Listed below are 12 point defects in crystals that contain oxygen with their maximum atomic spin moment and maximum gap near the Fermi level, all calculated with HSEsol using VASP 6.6.1. The structures were not relaxed with the method used here but with PBE.

```
crystal    crystal structure                                                                defect  max. spin moment of an atom (μB)  max. gap near the Fermi level (eV)
GaFeSb2O6                 R3                                            Ge-doped, cell of 30 atoms                             4.175                               1.468
HfO2                  P2_1/c                                                                25% Ta                             0.669                               3.683
ZrHfSi2O8              I-4m2                            Si vacancy (site 2 of 2), cell of 35 atoms                             0.792                               3.633
Cs2HgO2               I4/mmm   Cs vacancy, −2% biaxial strain in the (001) plane, cell of 24 atoms                             0.140                               3.219
NbPO5                 P4/nmm                                           P vacancy, cell of 27 atoms                             1.017                               1.723
KCaCO3F                P-6m2                                           K vacancy, cell of 27 atoms                             0.136                               5.848
LaLuSO2                 P3m1  Ca-doped, +1.5% biaxial strain in the (0001) plane, cell of 35 atoms                             0.246                               3.046
LiCoO2                  R-3m                                            Cl-doped, cell of 28 atoms                             0.381                               2.278
LaNbO4                I4_1/a                                            Sn-doped, cell of 24 atoms                             0.139                               5.093
Ba2ScTaO6               Amm2                                             N-doped, cell of 30 atoms                             0.452                               1.741
Li6BrClO2             P4/mmm                           Li vacancy (10-fold site), cell of 29 atoms                             0.366                               5.038
Zr3HfO8                I-42m                                            Nb-doped, cell of 24 atoms                             0.851                               3.079
```

The largest maximum gap near the Fermi level in the table belongs to the K vacancy in KCaCO3F, at 5.848 eV, and the smallest to Ge-doped GaFeSb2O6, at 1.468 eV. Most crystals with a larger maximum atomic spin moment show a smaller maximum gap near the Fermi level. HfO2 with 25% Ta has a larger maximum atomic spin moment than Ca-doped LaLuSO2, 0.669 μB against 0.246 μB. Its maximum gap near the Fermi level is nevertheless larger, 3.683 eV against 3.046 eV. With a maximum atomic spin moment of 0.140 μB, the Cs vacancy in Cs2HgO2 is close to Sn-doped LaNbO4 at 0.139 μB. The maximum gap near the Fermi level of the Cs vacancy in Cs2HgO2, 3.219 eV, differs clearly from the 5.093 eV of Sn-doped LaNbO4.